Computed density, elastic constant C44 and volume per atom for crystals of space group R3m that contain tin

This table holds density, elastic constant C44 and volume per atom for 12 crystals of space group R3m that contain tin, all calculated in tblite 0.8.0 at the GFN1-xTB level.

```
crystal    density (g/cm³)  C44 (GPa)  volume per atom (Å³)
Si4GeSnN8            5.195        160                 9.492
GeSnC8               5.702         59                 8.371
Si9Sn                2.704         34                22.815
Si4Ge7Sn3            4.614         25                25.113
Si2Ge2Sn             4.309         24                24.672
Si3Ge2Sn3            4.596         22                26.450
SiGeSn3              5.220         18                29.064
Si3Ge2Sn5            4.905         18                27.862
Si3Ge6Sn5            4.949         18                26.689
Ge4Sn5Pb             5.924         17                30.589
SiGe4Sn5             5.323         17                28.457
GeSn9                5.720         17                33.122
```

A higher elastic constant C44 generally goes with a smaller volume per atom, though not in every case. The tendency does not hold for Si4GeSnN8 and GeSnC8. Despite a higher elastic constant C44 (160 GPa against 59 GPa), Si4GeSnN8 has a larger volume per atom, 9.492 Å³ against 8.371 Å³.